Calculations with revTPSS in VASP 6.6.1 give the band gaps of 13 crystals of space group R-3m that contain oxygen. The table collects the results. Before these calculations, all structures were relaxed with PBEsol. The column for mean atomic mass is taken from the formula alone, not from the calculations.

```
crystal	mean atomic mass (u)	band gap (eV)
Li2Cr3TeO8	30.39	0.27
KPd2O3	49.99	0.46
Zr2NO	53.11	0.00
MnO	35.47	0.85
Ba2SrP2O8	42.48	5.71
ZrNbO4	41.35	0.00
NaPd2O3	47.30	0.18
GaCuO2	41.32	0.92
SrCa2P2O8	27.52	5.72
InAgO2	63.67	0.27
Li2Cr3SeO8	26.92	0.00
ZrHfO4	55.62	3.56
Zr2CO	52.61	0.00
```

Compare Ba2SrP2O8 and SrCa2P2O8. Their band gap is nearly the same, 5.71 eV and 5.72 eV. Their mean atomic mass, however, differs clearly: 42.48 u and 27.52 u. Knowing the band gap of a crystal in this table does not tell us much about its mean atomic mass.